The table below lists the ionisation energy, mean nearest-neighbour distance and electron affinity of 8 single layers. All values were calculated with PW91 in Quantum ESPRESSO.

| crystal | ionisation energy (eV) | mean nearest-neighbour distance (Å) | electron affinity (eV) |
|---|---|---|---|
| WMoS4 | 5.888 | 2.42 | 4.20 |
| InSe | 6.008 | 2.68 | 4.62 |
| InTe | 5.473 | 2.85 | 4.17 |
| NaBiCl4 | 7.646 | 2.74 | 4.83 |
| InS | 6.393 | 2.55 | 4.77 |
| AgBiCl4 | 6.481 | 2.73 | 4.68 |
| KBiCl4 | 7.536 | 2.79 | 4.86 |
| CaHgCl4 | 7.787 | 2.73 | 5.22 |

The mean nearest-neighbour distance ranges from 2.42 Å for WMoS4 to 2.85 Å for InTe. From these values, no clear connection between mean nearest-neighbour distance and ionisation energy can be drawn.